### A table of density and effective electron mass for crystals of space group Pm that contain oxygen

The following table gives calculated values for the density and effective electron mass of 12 crystals of space group Pm that contain oxygen. The calculations were carried out in the unnamed plane-wave code with PBE.

```
crystal	density (g/cm³)	electron mass (mₑ)
TaNb3O10	4.111	1.2
MgZnCd2S3O	4.044	0.2
BaSrZr2O6	5.633	0.6
Mg3CdGe4O8	4.144	0.7
Mg3ZnSn2O8	5.156	0.3
Ba2ZnCdSe2O2	5.526	0.3
CaZn3O4	4.604	0.2
Ba4Zn3CdSe4O4	5.453	0.3
Si2GeSnO8	5.453	0.3
BaMgSeO	4.423	0.4
BaZnSeO	5.336	0.4
BaCdSeO	5.738	0.2
```

For the crystals listed, effective electron mass and density appear to be unrelated. It is useful to divide the table into two groups. For the 4 crystals that contain magnesium, the mean density is 4.442 g/cm³. For the other crystals it is 5.232 g/cm³. Of the crystals in the table, BaCdSeO has the highest density, 5.738 g/cm³, and MgZnCd2S3O has the lowest, 4.044 g/cm³.

It is worth knowing that volumes from PBE tend to be slightly larger than measured values. As a result, the densities come out slightly too low.